Listed below are 11 selenium-doped crystals together with their change in volume per atom, gap between filled and empty levels and distance to the site's neighbours. These quantities were computed with PBEsol, and the calculations were run in the unnamed code.

| crystal | crystal structure | defect | change in volume (%) | gap between filled and empty levels (eV) | mean distance to neighbours (Å) |
|---|---|---|---|---|---|
| YScPt2Bi2 | P-4m2 | Se-doped, cell of 24 atoms | -1.1 | 0.000 | 2.7553 |
| Zn2Sn2Sb3As | C2 | Se-doped, cell of 32 atoms | -0.5 | 0.000 | 2.6742 |
| CdSnAs2 | P-4m2 | Se-doped, cell of 32 atoms | 0.6 | 0.000 | 2.7226 |
| Ge | P4_32_12 | Se-doped, cell of 48 atoms | 0.6 | 0.000 | 2.6302 |
| AlIn5As6 | Cm | Se-doped, cell of 36 atoms | 0.9 | 0.000 | 2.6858 |
| Ga2In6As7P | Pm | Se-doped, cell of 32 atoms | 1.1 | 0.000 | 2.7262 |
| GaP | wurtzite | Se-doped, cell of 48 atoms | 1.1 | 0.000 | 2.5574 |
| Al4C3 | R-3m | Se-doped, cell of 49 atoms | 1.6 | 0.000 | 1.8131 |
| SiO2 | I-42d | Se-doped, cell of 24 atoms | 3.4 | 4.149 | 2.2388 |
| SrZrO3 | Pnma | Se-doped, cell of 40 atoms | 3.5 | 2.891 | 2.4923 |
| Sc2AlN3 | P4/mmm | Se-doped, cell of 48 atoms | 4.7 | 0.000 | 2.4287 |

The distance to the site's neighbours ranges from 1.8131 Å for Se-doped Al4C3 to 2.7553 Å for Se-doped YScPt2Bi2. Crystals with a larger distance to the site's neighbours generally have a smaller change in volume per atom, although the relation is not strict.

A counterexample is provided by Se-doped Ga2In6As7P and Se-doped Zn2Sn2Sb3As. With a distance to the site's neighbours of 2.7262 Å, Se-doped Ga2In6As7P exceeds the 2.6742 Å of Se-doped Zn2Sn2Sb3As in this respect, yet its change in volume per atom is larger: 1.1 %, as opposed to -0.5 % for Se-doped Zn2Sn2Sb3As. The 3 crystals that contain aluminium have a mean distance to the site's neighbours of 2.3092 Å, while the remaining crystals have a mean of 2.5996 Å.